The table lists the elastic constant C13, Debye temperature and Poisson's ratio of 10 crystals that contain tantalum, calculated with r2SCAN in the unnamed code.

| crystal | structure | C13 (GPa) | elastic Debye temperature (K) | Poisson's ratio |
|---|---|---|---|---|
| TaNbC | P-3m1 | 134.8 | 470.65 | 0.277 |
| TaN | wurtzite | 215.0 | 360.02 | 0.363 |
| TiTaAlRh | P4mm | 118.3 | 398.93 | 0.282 |
| Ta3Al2W3 | R32 | 165.4 | 332.07 | 0.314 |
| TiTaN2 | P-6m2 | 150.4 | 629.32 | 0.265 |
| TaSN | P4/nmm | 143.4 | 405.41 | 0.341 |
| Zr2TiTaN4 | P4/mmm | 136.7 | 646.88 | 0.259 |
| TaGa3 | I4/mmm | 69.1 | 390.58 | 0.237 |
| TaAlNiIr | P4mm | 171.2 | 397.59 | 0.290 |
| TaAlCoNi | P4mm | 157.3 | 437.53 | 0.293 |

Of all entries, TaN reaches the highest elastic constant C13 (215.0 GPa) and TaGa3 the lowest (69.1 GPa). The elastic constant C13 and the Poisson's ratio mostly rise together across the table. Compare TaAlNiIr with TaSN: the elastic constant C13 is 171.2 GPa against 143.4 GPa, while the Poisson's ratio is 0.290 against 0.341, so TaAlNiIr has the lower Poisson's ratio despite the higher elastic constant C13.